Shown below are 7 crystals that contain gallium with their band gap and bulk modulus. All values were calculated with PBEsol using the unnamed code. Band gaps calculated with PBEsol are usually smaller than measured ones.

| crystal | band gap (eV) | bulk modulus (GPa) |
|---|---|---|
| K3GaF6 (Fm-3m) | 6.0 | 41 |
| AgGaS2 (I-42d) | 0.9 | 72 |
| InGaN2 (P3m1) | 0.3 | 154 |
| Nb2GaC (P6_3/mmc) | 0.0 | 191 |
| YGa2 (AlB2 type) | 0.0 | 77 |
| InGa3N4 (P3m1) | 0.7 | 170 |
| GaAsO4 (P3_121) | 3.3 | 33 |

The band gap and the bulk modulus broadly move in opposite directions: where the band gap is larger, the bulk modulus is mostly lower. The trend does not hold everywhere. Compared with YGa2, InGa3N4 has a larger band gap (0.7 eV against 0.0 eV), but its bulk modulus is higher (170 GPa against 77 GPa).